### Films with (001) faces: work function and density of states near the Fermi level

Here we turn to 13 films with (001) faces, whose work function and density of states near the Fermi level were calculated with BLYP. All calculations were made in SIESTA 5.4.2, and the table below sets out the results. The crystal structures had been relaxed beforehand with another method, PBEsol.

| crystal | crystal structure | film | work function (eV) | DOS within 0.2 eV of the Fermi level (states/eV per atom) |
|---|---|---|---|---|
| HfN(001) | rock salt | 13.5 Å | 1.7 | 0.28 |
| Cu2AgSn(001) | Cmcm | 8.8 Å | 4.0 | 0.28 |
| Li2Pt3B(001) | P4_332 | 5.1 Å | 3.9 | 0.31 |
| BaPtAs(001) | P2_13 | 13.4 Å | 2.6 | 0.40 |
| MgAl2Cu(001) | Cmcm | 7.0 Å | 3.4 | 0.41 |
| NiGe(001) | Pnma | 8.6 Å | 4.0 | 0.50 |
| Al6Ni5Pd(001) | C2/m | 6.1 Å | 4.1 | 0.56 |
| TiSi2(001) | Fddd | 10.6 Å | 3.1 | 0.59 |
| W2Mo(001) | I4/mmm | 14.2 Å | 3.2 | 0.82 |
| MnTe2(001) | Pa-3 | 12.6 Å | 4.1 | 0.86 |
| TiSi(001) | Pnma | 5.0 Å | 3.7 | 1.23 |
| CoPd(001) | C2/m | 8.7 Å | 4.4 | 1.30 |
| Ti2Co(001) | I4/mmm | 9.5 Å | 3.0 | 1.41 |

One looks in vain here for a clear link between the density of states near the Fermi level and the work function. The 3 crystals that contain titanium have a mean density of states near the Fermi level of 1.08 states/eV per atom, the others one of 0.57 states/eV per atom.